# Calculated mean nearest-neighbour distance and density of states near the Fermi level for films with (11-20) faces

For 11 films with (11-20) faces, the mean nearest-neighbour distance and density of states near the Fermi level were computed at the PBEsol level with VASP. The table gives the results.

```
crystal,crystal structure,film,mean nearest-neighbour distance (Å),DOS within 0.2 eV of the Fermi level (states/eV per atom)
HfSn(11-20),–,"8 Å, Hf at the surface",2.964,0.521
Ag3Pd(11-20),P-6m2,5.6 Å,2.718,0.463
CoCuSn(11-20),P6_3/mmc,4.2 Å,2.581,1.257
Al3Ir(11-20),R-3m,7.2 Å,2.569,0.542
Al4CdPt(11-20),R-3m,4.3 Å,2.527,0.548
Al3Co(11-20),R-3m,8.4 Å,2.463,0.707
CoCu(11-20),R-3m,7.4 Å,2.366,1.081
ScNbC2(11-20),R-3m,9.5 Å,2.124,0.296
Ti2CN(11-20),R-3m,4.5 Å,2.069,0.423
HfMoN2(11-20),P-6m2,6.0 Å,2.063,0.891
ZrVWC2(11-20),R3m,9.3 Å,2.057,0.671
```

The mean nearest-neighbour distance is largest for HfSn(11-20) at 2.964 Å and smallest for ZrVWC2(11-20) at 2.057 Å. We find no clear link between the density of states near the Fermi level and the mean nearest-neighbour distance for this set of crystals.